Crystals that contain tin: minimum optical phonon frequency, mean nearest-neighbour distance and bulk modulus

The following 12 crystals that contain tin were calculated with PET-OMat-S in UPET, and the table gives their minimum optical phonon frequency, mean nearest-neighbour distance and bulk modulus.

| crystal | structure | min. optical phonon at Γ (cm⁻¹) | mean nearest-neighbour distance (Å) | bulk modulus (GPa) |
|---|---|---|---|---|
| Mg4HfSi2SnN8 | P1 | 118.2 | 1.879 | 140.4 |
| Ge2SnN4 | Cc | 94.8 | 1.881 | 145.7 |
| Sr2MnSnO6 | P4/mmm | 87.0 | 2.121 | 133.9 |
| Ni3Cu2AgSn2 | Pmm2 | 85.8 | 2.639 | 125.3 |
| Cr4AlSnC2 | P-6m2 | 74.7 | 2.176 | 142.4 |
| CoAg2Sn | P4/nmm | 58.3 | 2.727 | 93.2 |
| Sn4Se3S5 | Cm | 57.7 | 2.639 | 34.6 |
| TiSn3Se2S6 | C2 | 48.7 | 2.540 | 37.0 |
| Co2Pt2SiSn3 | Pm | 46.5 | 2.516 | 126.7 |
| Co3Au3Sn2 | P-6m2 | 35.8 | 2.742 | 110.4 |
| YZnSn | Imma | -40.5 | 2.961 | 60.0 |
| ZnSnSeS | P4/mmm | -104.8 | 2.779 | 54.3 |

Of the crystals listed, Ge2SnN4 has the highest bulk modulus, at 145.7 GPa, and Sn4Se3S5 the lowest, at 34.6 GPa. A higher bulk modulus mostly goes with a smaller mean nearest-neighbour distance in this set.

A counterexample is Co3Au3Sn2 against TiSn3Se2S6: its bulk modulus is higher (110.4 GPa against 37.0 GPa), but its mean nearest-neighbour distance of 2.742 Å is larger than the 2.540 Å of TiSn3Se2S6. A mean bulk modulus of 42.0 GPa is found for the 3 crystals that contain selenium, and one of 119.8 GPa for the rest.

In the table below, imaginary phonon frequencies are listed as negative numbers. Any such mode indicates that the structure as given is not stable.